This table covers 9 crystals that contain sulfur. Their density and mean nearest-neighbour distance were calculated in SIESTA 5.4.2 at the LDA level. No calculation is needed for the mean atomic mass, which the formula fixes.

| crystal | structure | density (g/cm³) | mean atomic mass (u) | mean nearest-neighbour distance (Å) |
|---|---|---|---|---|
| W2MoSe3S3 | Cm | 8.0 | 88.5 | 2.43 |
| NbMoSe3S | P3m1 | 6.5 | 76.3 | 2.51 |
| CdSnS2 | R-3m | 5.7 | 73.8 | 2.74 |
| WS3 | P4/ncc | 5.1 | 70.0 | 2.19 |
| Ga2SeS | R3m | 4.8 | 62.6 | 2.39 |
| MnIrS4 | P2_1/c | 7.6 | 62.6 | 2.22 |
| ZnIn2S4 | R3m | 4.5 | 60.5 | 2.43 |
| ZrTiS4 | I-4m2 | 3.6 | 44.6 | 2.42 |
| MgS | R3m | 2.1 | 28.2 | 2.44 |

Broadly, a higher mean atomic mass goes with a higher density in this set. CdSnS2 runs against this trend: its mean atomic mass is higher than that of MnIrS4 (73.8 u against 62.6 u), yet its density, at 5.7 g/cm³, is lower than the 7.6 g/cm³ of MnIrS4. Although the atoms of CdSnS2 are heavier than those of MnIrS4, CdSnS2 is less dense, because each atom occupies more volume: 21.351 Å³ against 13.675 Å³. Averaged over the 3 entries that contain selenium, the density is 6.4 g/cm³. For the rest it is 4.8 g/cm³.